The substitution energy and distance to the site's neighbours given here for 14 sulfur-doped crystals were obtained by calculation, using SevenNet-l3i5+D3(BJ) as implemented in SevenNet 0.13.0.

```
crystal	crystal structure	defect	substitution energy (eV)	mean distance to neighbours (Å)
Al2GaF9	Cmmm	S-doped, cell of 24 atoms	7.299	2.23
ZrAsBr	–	S-doped, sheet, cell of 36 atoms	-0.102	2.54
H6C6Br3N	P2_1/m	S-doped, cell of 32 atoms	0.766	1.70
HfTiCl8	P2	S-doped, cell of 30 atoms	1.759	2.39
BP	I-4m2	S-doped, +1.6% biaxial strain in the (001) plane, cell of 32 atoms	-0.302	2.02
GaIn3Se4	P3m1	S-doped, cell of 32 atoms	-0.269	2.53
LiHF2	R-3m	S-doped, cell of 32 atoms	5.633	1.35
Bi2SeO2	I4/mmm	S-doped, cell of 25 atoms	-0.040	3.52
LaBN2	P-1	S-doped, cell of 24 atoms	0.188	1.85
AlGaSbP	R3m	S-doped, cell of 28 atoms	-0.256	2.47
FeSe2	Pnnm	S-doped, cell of 24 atoms	-0.350	2.31
InAlN2	P3m1	S-doped, cell of 48 atoms	-0.165	2.40
Sc3Al2N5	R-3m	S-doped, cell of 40 atoms	1.463	2.32
NaAgBr2	R-3m	S-doped, cell of 28 atoms	1.658	2.68
```

There is no clear connection between the distance to the site's neighbours and the substitution energy among these crystals.

The defects are neutral, and their energies are for atoms exchanged with the pure elements.